Included here are 6 crystals of space group P4/nmm that contain bismuth, each with its mean nearest-neighbour distance, lattice parameter c and band gap. The calculations were carried out in SIESTA 5.4.2 at the optB88-vdW level.

| crystal | mean nearest-neighbour distance (Å) | c (Å) | band gap (eV) |
|---|---|---|---|
| LiMgBi | 2.931 | 7.38 | 0.000 |
| CaHgBiF | 2.733 | 9.28 | 0.000 |
| CaCdBiF | 2.726 | 9.47 | 0.287 |
| CaZnBiF | 2.611 | 9.38 | 0.309 |
| CaMgBiF | 2.685 | 9.35 | 0.829 |
| BiIO | 2.734 | 9.26 | 1.343 |

Of the crystals listed, LiMgBi has the smallest lattice parameter c (7.38 Å) and CaCdBiF the largest (9.47 Å). Sorting the table by lattice parameter c shows that the mean nearest-neighbour distance is mostly smaller where the lattice parameter c is larger, though not in every case. One counter-example is CaCdBiF, whose lattice parameter c of 9.47 Å is larger than the 9.38 Å of CaZnBiF. Even so, its mean nearest-neighbour distance is larger, at 2.726 Å compared with 2.611 Å. For CaZnBiF 9.38 Å, CaCdBiF 9.47 Å, CaHgBiF 9.28 Å, the lattice parameter c changes irregularly as the changing element moves down its group.